Each of the 11 crystals of space group R3m below appears with its minimum optical phonon frequency, Young's modulus, mean nearest-neighbour distance and transverse speed of sound, computed with Stillinger-Weber in LAMMPS 22 Jul 2025.

```
crystal       min. optical phonon at Γ (cm⁻¹)  Young's modulus (GPa)  mean nearest-neighbour distance (Å)  transverse speed of sound (km/s)
Zn5Cd2S7                                   36                   86.8                                 2.36                               2.7
Zn5TeSe4                                   40                   82.7                                 2.47                               2.4
Zn2Hg3Se2S3                                34                   73.2                                 2.45                               2.0
Cd2Hg3Se2S3                                33                   70.6                                 2.56                               2.0
HgCdSe2                                    59                   63.8                                 2.62                               1.9
ZnCd4Te3S2                                 34                   63.0                                 2.61                               2.1
Zn4CdTe4Se                                 34                   57.8                                 2.60                               2.0
Cd3Hg2Te3Se2                               27                   52.3                                 2.70                               1.7
Cd3Hg2Te5                                  26                   46.3                                 2.80                               1.6
ZnHg7Te5Se3                                15                   43.9                                 2.68                               1.4
Hg5Te4S                                    22                   41.8                                 2.71                               1.4
```

Crystals with a higher Young's modulus mostly have a higher transverse speed of sound as well. For Zn2Hg3Se2S3 and ZnCd4Te3S2, the tendency is reversed. Although Zn2Hg3Se2S3 has the higher Young's modulus (73.2 GPa against 63.0 GPa), its transverse speed of sound of 2.0 km/s is lower than that of ZnCd4Te3S2, 2.1 km/s. Averaged over the 7 crystals that contain mercury, the transverse speed of sound is 1.7 km/s, compared with 2.3 km/s for the rest.